For 20 films that contain bismuth, the ionisation energy, mean nearest-neighbour distance, electron affinity and surface energy were calculated with PBE in GPAW 26.7.0 and are given in the table.

| crystal | crystal structure | film | ionisation energy (eV) | mean nearest-neighbour distance (Å) | electron affinity (eV) | surface energy (J/m²) |
|---|---|---|---|---|---|---|
| BaLiBi(10-10) | P-62m | 7.3 Å | 2.8 | 3.20 | 2.368 | 0.54 |
| CuBiSeO(100) | P4/nmm | 4.0 Å | 3.9 | 2.24 | 3.485 | 0.32 |
| InBiO3(100) | Pnma | 6.1 Å | 5.7 | 2.13 | 3.767 | 0.56 |
| NaBiS2(100) | Fdd2 | 6.1 Å | 4.8 | 2.65 | 3.982 | 0.55 |
| BiVO4(001) | I4_1/a | 11.8 Å | 7.3 | 1.83 | 5.041 | 0.27 |
| BiS2(001) | C2/m | 13.2 Å | 5.1 | 2.42 | 3.867 | 0.09 |
| GaInBiAs(11-20) | R3m | 6.7 Å | 4.5 | 2.61 | 4.245 | 0.39 |
| Rb3Bi(0001) | P6_3/mmc | 5.8 Å | 2.2 | 3.87 | 2.004 | 0.15 |
| AlGa3Bi2As2(010) | Cm | 10.8 Å | 4.5 | 2.56 | 4.081 | 0.38 |
| LiBiI4(110) | Imma | 12.5 Å | 6.2 | 2.92 | 4.299 | 0.09 |
| Na2Bi2TeS3(010) | Cm | 6.3 Å | 4.6 | 2.67 | 4.092 | 0.50 |
| NaBiTe2(11-20) | R-3m | 6.8 Å | 4.5 | 3.13 | 4.068 | 0.44 |
| NbSi2BiO8(100) | I-4m2 | 6.9 Å | 6.6 | 1.74 | 4.559 | 0.39 |
| Li2ScBiS4(010) | C2/m | 5.7 Å | 5.0 | 2.47 | 4.259 | 0.76 |
| Ga2BiSb(110) | I-42d | 8.9 Å | 4.3 | 2.71 | 3.990 | 0.38 |
| YBiO3(11-20) | P3m1 | 7.5 Å | 4.4 | 2.16 | 1.729 | 0.42 |
| BiSbTe2S(010) | C2/m | 6.3 Å | 4.6 | 2.71 | 4.524 | 0.33 |
| Bi3Sb(010) | Cm | 9.1 Å | 4.3 | 3.02 | 4.158 | 0.28 |
| Li3Bi(0001) | P6_3/mmc | 8.5 Å | 3.1 | 2.73 | 2.100 | 0.32 |
| TlBiSeS(100) | C2/m | 15.1 Å | 4.3 | 2.91 | 3.495 | 0.12 |

The tendency is clear but not strict: a larger electron affinity usually means a higher ionisation energy. GaInBiAs(11-20) and InBiO3(100) do not fit. The electron affinity is larger for GaInBiAs(11-20) (4.245 eV against 3.767 eV), while the ionisation energy of GaInBiAs(11-20) is lower (4.5 eV against 5.7 eV). Likewise, Bi3Sb(010) and BiS2(001) do not follow the trend. Of the two, Bi3Sb(010) has the larger electron affinity (4.158 eV against 3.867 eV), while its ionisation energy, 4.3 eV, is lower than the 5.1 eV of BiS2(001). The largest electron affinity in the table belongs to BiVO4(001) (5.041 eV), the smallest to YBiO3(11-20) (1.729 eV).